### Results for films that contain aluminium: density of states near the Fermi level and net spin moment per atom

Below are 15 films that contain aluminium, each with its density of states near the Fermi level and net spin moment per atom as calculated with HSE06 in the unnamed code. A relaxation with PBEsol precedes these calculations and supplies the crystal structures.

\begin{tabular}{lrrrr}
\hline
crystal & crystal structure & film & DOS within 0.2 eV of the Fermi level (states/eV per atom) & net moment per atom (μB) \\
\hline
AlNi3(311) & Cu3Au type & 6.4 Å & 0.27 & 0.4 \\
AlGa2Fe4(001) & – & 10 Å, Ga at the surface & 0.26 & 1.5 \\
AlFe4Si2(001) & – & 10 Å, Si at the surface & 0.23 & 1.5 \\
Mn5Zn2Al3Co10(110) & – & 10 Å, Zn at the surface & 0.37 & 1.5 \\
Al3Fe4(001) & – & 10 Å, Al at the surface & 0.28 & 1.4 \\
MnAlCo2(110) & Heusler & 8.0 Å & 0.23 & 1.6 \\
Mn5Al3Co10Si2(110) & – & 10 Å, Si at the surface & 0.36 & 1.5 \\
Al9Co8Ru2Ge(101) & – & 11 Å, Ge at the surface & 0.25 & 0.3 \\
AlCo3Cu5(100) & – & 8 Å, Co at the surface & 0.26 & 0.7 \\
Mn5Al3Co10Sn2(110) & – & 10 Å, Sn at the surface & 0.27 & 1.5 \\
AlIn2Fe4(001) & – & 10 Å, In at the surface & 0.40 & 1.5 \\
Al4Co3Ni2Ru3(100) & P2/m & 6.1 Å & 0.29 & 0.5 \\
MnAl(101) & P4/mmm & 6.4 Å & 0.34 & 1.8 \\
Mn2Al3B10(10-11) & – & 10 Å, Mn at the surface & 0.12 & 0.5 \\
Al3Co3Cu3Ir(11-20) & – & 8 Å, Co at the surface & 0.29 & 0.6 \\
\hline
\end{tabular}

The density of states near the Fermi level does not follow the net spin moment per atom in any clear way here. AlIn2Fe4(001) has the highest density of states near the Fermi level in the table, at 0.40 states/eV per atom, and Mn2Al3B10(10-11) the lowest, at 0.12 states/eV per atom.